The table summarizes the defect formation energy, outward shift of the neighbours and maximum shift of a host atom computed for 7 point defects in crystals that contain selenium, using the rev-vdW-DF2 method as implemented in VASP 6.6.1.

| crystal | crystal structure | defect | defect formation energy (eV) | mean outward shift of neighbours (Å) | max. shift of a host atom (Å) |
|---|---|---|---|---|---|
| NbMoSe4 | P-6m2 | Mo-on-Nb antisite, cell of 24 atoms | 0.524 | −0.038 | 0.062 |
| Hf2TiSe6 | C2/m | Ti-on-Hf antisite, cell of 27 atoms | 0.648 | −0.073 | 0.076 |
| WMoSe4 | C2/m | W-on-Se antisite (site 4 of 4), cell of 24 atoms | 5.699 | −0.133 | 0.140 |
| GaIn3Se2S2 | R3m | In-on-Ga antisite, +2.4% biaxial strain in the (0001) plane, cell of 32 atoms | −0.112 | 0.138 | 0.152 |
| Ga4SeS3 | P3m1 | S vacancy (site 1 of 3), −0.8% biaxial strain in the (0001) plane, cell of 31 atoms | 3.037 | −0.160 | 0.162 |
| WMo3Te6Se2 | P3m1 | W-on-Te antisite (site 5 of 6), cell of 36 atoms | 4.663 | −0.173 | 0.173 |
| GeSb2Te2Se2 | R3m | Ge-on-Se antisite (next to 3 Sb), cell of 28 atoms | 0.848 | −0.160 | 0.329 |

As a general tendency, crystals whose maximum shift of a host atom is larger have a smaller outward shift of the neighbours. This tendency is not followed by the In-on-Ga antisite in GaIn3Se2S2 and the Ti-on-Hf antisite in Hf2TiSe6. Although the maximum shift of a host atom of the In-on-Ga antisite in GaIn3Se2S2 is larger (0.152 Å against 0.076 Å), its outward shift of the neighbours of 0.138 Å is larger than the −0.073 Å of the Ti-on-Hf antisite in Hf2TiSe6. The largest maximum shift of a host atom is found for the Ge-on-Se antisite in GeSb2Te2Se2 (0.329 Å), the smallest for the Mo-on-Nb antisite in NbMoSe4 (0.062 Å).

All defects are neutral. Their energies are given with respect to exchange of atoms with the pure elements.